### Table: work function and density of states near the Fermi level of films that contain copper

Here you find 9 films that contain copper, each with its work function and density of states near the Fermi level. These numbers come from LDA calculations run in VASP 6.6.1. Before these calculations, all structures were relaxed with PBE.

| crystal | crystal structure | film | work function (eV) | DOS within 0.2 eV of the Fermi level (states/eV per atom) |
|---|---|---|---|---|
| Al2CoCu(110) | Cmme | 8.5 Å | 4.893 | 0.516 |
| CuRh(11-20) | WC type | 4.0 Å | 4.815 | 1.431 |
| Al5Cu5Ag3Ir2(100) | – | 8 Å, Ir at the surface | 4.725 | 0.423 |
| CuO(101) | P4_2/mmc | 5.1 Å | 6.046 | 0.723 |
| CuPt(110) | P4/mmm | 3.9 Å | 5.695 | 1.142 |
| CoCuSiGe(010) | Pmn2_1 | 5.6 Å | 5.062 | 0.732 |
| AlCu(11-20) | R-3m | 4.2 Å | 4.722 | 0.591 |
| CuSe(10-10) | NiAs type | 13.4 Å | 5.690 | 0.687 |
| TiAl4Cu(100) | P4/nmm | 4.0 Å | 4.017 | 0.784 |

There is no clear connection between the density of states near the Fermi level and the work function of these crystals. Splitting the table helps here: the 4 crystals that contain aluminium have an average work function of 4.589 eV, the other crystals one of 5.462 eV.